## Exercise: comparing mean nearest-neighbour distance, density, density of states near the Fermi level and formation energy across crystals that contain ruthenium

Here we look at 8 crystals that contain ruthenium. Their mean nearest-neighbour distance, density, density of states near the Fermi level and formation energy were calculated with HSE06, using the unnamed plane-wave code, and are collected in the table.

| crystal | mean nearest-neighbour distance (Å) | density (g/cm³) | DOS within 0.2 eV of the Fermi level (states/eV per atom) | formation energy (eV/atom) |
|---|---|---|---|---|
| Ta2RuCN2 (Pm) | 2.0201 | 12.382 | 0.29 | -0.27 |
| Ru4SiGe (P4/mmm) | 2.4140 | 9.443 | 0.91 | 0.06 |
| TiCu4Ru (F-43m) | 2.5133 | 8.815 | 0.67 | 0.03 |
| V3Ru (Cmcm) | 2.5171 | 8.145 | 0.35 | -0.42 |
| Cu2Ru (CdI2 type) | 2.5799 | 10.073 | 0.50 | 0.23 |
| Ru8W (I4/mmm) | 2.6455 | 13.510 | 0.87 | 0.12 |
| Ti2CuRu (P4/mmm) | 2.6494 | 7.550 | 0.70 | -0.45 |
| PtRu3 (Cu3Au type) | 2.6822 | 15.161 | 0.74 | 0.08 |

Crystals with a higher formation energy mostly have a higher density as well. Not every pair follows this. Although Ru4SiGe has a higher formation energy than Ta2RuCN2 (0.06 eV/atom against -0.27 eV/atom), its density is lower (9.443 g/cm³ against 12.382 g/cm³). The trend also fails for Cu2Ru and PtRu3: Cu2Ru has the higher formation energy of the two (0.23 eV/atom against 0.08 eV/atom), but its density is lower, 10.073 g/cm³ compared with 15.161 g/cm³ for PtRu3.